## Table: net spin moment per atom, degree of spin polarisation near the Fermi level and density of states near the Fermi level of crystals that contain chromium

Using FLEUR at the PBEsol level, we calculated the net spin moment per atom, degree of spin polarisation near the Fermi level and density of states near the Fermi level of 9 crystals that contain chromium. The values are listed below. Structural relaxation was done beforehand, with PBE. The mean atomic mass is not a result of the calculations. It follows directly from the chemical formula.

```json
[
  {"crystal": "NbCrN2 (P-6m2)", "net moment per atom (μB)": 0.14, "degree of spin polarisation (%)": 38, "mean atomic mass (u)": 43, "DOS within 0.2 eV of the Fermi level (states/eV per atom)": 0.7},
  {"crystal": "Zr2CrB2 (P4/mbm)", "net moment per atom (μB)": 0.17, "degree of spin polarisation (%)": 44, "mean atomic mass (u)": 51, "DOS within 0.2 eV of the Fermi level (states/eV per atom)": 0.7},
  {"crystal": "TiCr2Ge6 (C222)", "net moment per atom (μB)": 0.22, "degree of spin polarisation (%)": 6, "mean atomic mass (u)": 65, "DOS within 0.2 eV of the Fermi level (states/eV per atom)": 0.4},
  {"crystal": "CrW2N3 (P-6m2)", "net moment per atom (μB)": 0.29, "degree of spin polarisation (%)": 37, "mean atomic mass (u)": 77, "DOS within 0.2 eV of the Fermi level (states/eV per atom)": 0.8},
  {"crystal": "Hf2CrN3 (P-3m1)", "net moment per atom (μB)": 0.32, "degree of spin polarisation (%)": 8, "mean atomic mass (u)": 75, "DOS within 0.2 eV of the Fermi level (states/eV per atom)": 0.3},
  {"crystal": "CrWN2 (Imm2)", "net moment per atom (μB)": 0.33, "degree of spin polarisation (%)": 27, "mean atomic mass (u)": 66, "DOS within 0.2 eV of the Fermi level (states/eV per atom)": 0.6},
  {"crystal": "NbCr3C4 (Pmmm)", "net moment per atom (μB)": 0.49, "degree of spin polarisation (%)": 43, "mean atomic mass (u)": 37, "DOS within 0.2 eV of the Fermi level (states/eV per atom)": 0.9},
  {"crystal": "Cr3Fe3Ge2 (P-6m2)", "net moment per atom (μB)": 0.71, "degree of spin polarisation (%)": 10, "mean atomic mass (u)": 59, "DOS within 0.2 eV of the Fermi level (states/eV per atom)": 0.9},
  {"crystal": "NbCr3N4 (P4/mmm)", "net moment per atom (μB)": 0.94, "degree of spin polarisation (%)": 44, "mean atomic mass (u)": 38, "DOS within 0.2 eV of the Fermi level (states/eV per atom)": 0.7}
]
```

There is a general tendency for the degree of spin polarisation near the Fermi level to fall as the mean atomic mass rises: a higher mean atomic mass mostly goes with a lower degree of spin polarisation near the Fermi level. Compare CrW2N3 with TiCr2Ge6: CrW2N3 has the higher mean atomic mass (77 u against 65 u) but the higher degree of spin polarisation near the Fermi level (37 % against 6 %). Although the mean atomic mass of TiCr2Ge6 (65 u) is almost equal to that of CrWN2 (66 u), their degrees of spin polarisation near the Fermi level differ clearly, at 6 % and 27 %.